We calculated the maximum zone-centre phonon frequency without LO shift and formation energy of 17 crystals that contain germanium with PET-OMat-S, running UPET, and the values are set out in the table below.

```
crystal,structure,"max. phonon at Γ, no LO shift (cm⁻¹)",formation energy (eV/atom)
GeSn2C7,Imm2,1084.18,1.01
Ti3SiGe4,P-43m,308.75,0.42
HfSiGe2,P3m1,322.67,0.31
MnFeGe2,P2_1,300.99,-0.12
Al2PdGe2,P-3m1,263.84,-0.14
TaGe2,I4/mmm,207.27,-0.17
Ge6Se5S,C2/m,172.54,-0.20
LuCrGe2,Cmcm,333.57,-0.21
Ni3MoSi2Ge2,Pm,374.80,-0.22
Ge6SnSe7,I4/mmm,198.11,-0.23
PtGe,P2_13,171.31,-0.29
Ti2VSi5Ge,I4mm,320.02,-0.33
ZrNiGe2,Pmn2_1,268.61,-0.45
CoPtSiGe,P2_1/m,360.37,-0.49
Th3Ge2,P4/mbm,171.74,-0.69
CaLaPd4Ge4,C2/m,210.25,-0.78
Li4SiGeSe6,Cm,449.95,-0.84
```

Among the crystals of the table, GeSn2C7 had the highest maximum zone-centre phonon frequency without LO shift, at 1084.18 cm⁻¹, and PtGe the lowest, at 171.31 cm⁻¹. No clear relation between the maximum zone-centre phonon frequency without LO shift and the formation energy appeared in this table.